### The minimum optical phonon frequency, lattice parameter a and elastic constant C33 of crystals of space group P-6m2 that contain sulfur

Here we have 8 crystals of space group P-6m2 that contain sulfur. For each one the table gives the minimum optical phonon frequency, lattice parameter a and elastic constant C33. These are calculated values, from rVV10 runs in the unnamed plane-wave code.

\begin{tabular}{lrrr}
\hline
crystal & min. optical phonon at Γ (cm⁻¹) & a (Å) & C33 (GPa) \\
\hline
WMo3S8 & 18 & 3.215 & 56.85 \\
NbVS4 & 25 & 3.301 & 51.50 \\
NbFeS4 & 19 & 3.303 & 56.69 \\
ReSeS & 24 & 3.314 & 60.18 \\
TaNbS4 & 29 & 3.368 & 51.30 \\
VSbS4 & 19 & 3.433 & 41.63 \\
TaSbS4 & 19 & 3.485 & 47.06 \\
NbSbS4 & 20 & 3.502 & 45.29 \\
\hline
\end{tabular}

The elastic constant C33 and the lattice parameter a tend to move in opposite directions in this table. A crystal with a higher elastic constant C33 will most often have a smaller lattice parameter a. A few may break the pattern. Here is a case that breaks the rule. ReSeS has an elastic constant C33 of 60.18 GPa, NbVS4 one of 51.50 GPa. So the elastic constant C33 is higher for ReSeS. Its lattice parameter a is 3.314 Å, though, and that is larger than 3.301 Å for NbVS4. Now follow one group of the periodic table: VSbS4 41.63 GPa, NbSbS4 45.29 GPa, TaSbS4 47.06 GPa. Only one element changes, moving down the group. The elastic constant C33 rises at each step. Split the table in two. The 3 crystals that contain antimony have a mean elastic constant C33 of 44.66 GPa. The others have a mean of 55.30 GPa.